Listed are 9 point defects in crystals that contain oxygen with their maximum gap near the Fermi level and maximum atomic spin moment, as calculated with LAK in VASP.

```
crystal	crystal structure	defect	max. gap near the Fermi level (eV)	max. spin moment of an atom (μB)
Sc2O3	R-3c	25% Sn	2.3	0.35
Mg2SiO4	spinel	25% Ga	5.4	0.15
KLaTi2O6	P4/mmm	16.7% N	1.0	0.58
LuBO3	R-3c	25% Zn	3.9	0.28
SiSn3O8	R-3	Bi-doped, cell of 24 atoms	1.6	0.14
WMoO6	P4/n	N-doped, cell of 32 atoms	0.7	0.50
BaHf2PbO6	Pmm2	16.7% N	1.1	0.59
SiO2	P3_221	16.7% Ga	5.6	0.21
Sr3Ti2O7	I4/mmm	14.3% N	1.1	0.58
```

Crystals with a larger maximum gap near the Fermi level mostly have a smaller maximum atomic spin moment. Against this tendency, BaHf2PbO6 with 16.7% N has a larger maximum gap near the Fermi level than N-doped WMoO6 (1.1 eV against 0.7 eV) and still a larger maximum atomic spin moment (0.59 μB against 0.50 μB). LuBO3 with 25% Zn is a further exception: its maximum gap near the Fermi level is larger than that of Bi-doped SiSn3O8 (3.9 eV against 1.6 eV), yet its maximum atomic spin moment is larger (0.28 μB against 0.14 μB). The 3 crystals that contain silicon have a mean maximum atomic spin moment of 0.17 μB, the others one of 0.48 μB.